# On the lattice parameter c, Young's modulus and lattice parameter b of crystals of space group Cmcm

The table below lists the lattice parameter c, Young's modulus and lattice parameter b of 6 crystals of space group Cmcm. All values were calculated with LDA in VASP.

```
crystal  c (Å)  Young's modulus (GPa)  b (Å)
VAlO4    5.774                    181   7.98
VGaO4    5.964                    154   8.10
B3P2N    6.766                    149   5.12
LiAgS    7.055                     26   6.42
Ag2Se    7.101                     31   7.80
AgAuS    7.266                     39   7.00
```

The lattice parameter c and the Young's modulus broadly run in opposite directions. Compare AgAuS with LiAgS. The lattice parameter c is 7.266 Å for AgAuS and 7.055 Å for LiAgS. The Young's modulus, however, is 39 GPa for AgAuS and 26 GPa for LiAgS, so it is higher for AgAuS. Of all crystals in the table, VAlO4 has the highest Young's modulus, at 181 GPa. The lowest Young's modulus belongs to LiAgS, at 26 GPa.